Shortest interatomic distance and density of crystals that contain hafnium

We ran r2SCAN calculations in the unnamed plane-wave code on 8 crystals that contain hafnium, and the table shows the resulting shortest interatomic distance and density.

```
crystal,structure,shortest distance (Å),density (g/cm³)
HfSiO4,I4_1/amd,1.62,7.0
HfO2,Pca2_1,2.03,10.5
HfCdO3,cubic perovskite,2.04,8.3
HfO2,P2_1/c,2.04,10.1
HfO2,P4_2/nmc,2.06,10.5
HfO2,fluorite,2.19,10.8
HfN,rock salt,2.26,13.8
HfC,rock salt,2.32,12.7
```

Looking at the density, the values span from 7.0 g/cm³ for HfSiO4 to 13.8 g/cm³ for HfN. There is a general tendency for the density to be higher in crystals whose shortest interatomic distance is larger, with some exceptions. HfCdO3 and HfO2 (Pca2_1) break the pattern: HfCdO3 has the larger shortest interatomic distance of the two (2.04 Å versus 2.03 Å), and still its density (8.3 g/cm³) is lower than that of HfO2 (Pca2_1) (10.5 g/cm³).